For 11 silicon interstitials, the defect formation energy and maximum shift of a host atom were calculated with PBE, using the unnamed plane-wave code, and are collected in the following table.

| crystal | crystal structure | defect | defect formation energy (eV) | max. shift of a host atom (Å) |
|---|---|---|---|---|
| Si4Ge5Sn | I-4m2 | Si interstitial, cell of 31 atoms | 3.43 | 0.153 |
| Si3Ge4Sn | P-4m2 | Si interstitial, cell of 33 atoms | 3.20 | 0.167 |
| SiC | P6_3mc | Si interstitial, cell of 33 atoms | 10.00 | 0.199 |
| ZrSi | Pnma | Si interstitial, cell of 33 atoms | 5.89 | 0.316 |
| ScInSi2O7 | C2 | Si interstitial, cell of 34 atoms | 3.15 | 0.656 |
| Sr3CaSi8 | R32 | Si interstitial, cell of 25 atoms | 2.23 | 1.304 |
| Si7Ge4Sn | Cm | Si interstitial, cell of 25 atoms | 3.22 | 1.583 |
| Si4GeC3 | P-43m | Si interstitial, cell of 65 atoms | 2.41 | 1.888 |
| Si5GeSn2 | Cm | Si interstitial, cell of 33 atoms | 2.46 | 1.923 |
| Co2NiSi6 | I4/mmm | Si interstitial, cell of 46 atoms | 2.65 | 1.968 |
| SiGe2Sn | Pm | Si interstitial, cell of 25 atoms | 2.45 | 2.163 |

The maximum shift of a host atom is largest for the Si interstitial in SiGe2Sn (2.163 Å) and smallest for the Si interstitial in Si4Ge5Sn (0.153 Å). Where the defect formation energy is higher, the maximum shift of a host atom is mostly smaller. This does not hold for the Si interstitial in Co2NiSi6 and the Si interstitial in Sr3CaSi8. The defect formation energy of the Si interstitial in Co2NiSi6 is higher (2.65 eV against 2.23 eV), but its maximum shift of a host atom is larger, at 1.968 Å against 1.304 Å. For the Si interstitial in Si3Ge4Sn and the Si interstitial in Si7Ge4Sn, the defect formation energy is nearly the same, 3.20 eV against 3.22 eV. Their maximum shifts of a host atom, however, are clearly different, 0.167 Å against 1.583 Å. All defects are neutral, and the energies given are for atoms exchanged with the pure elements.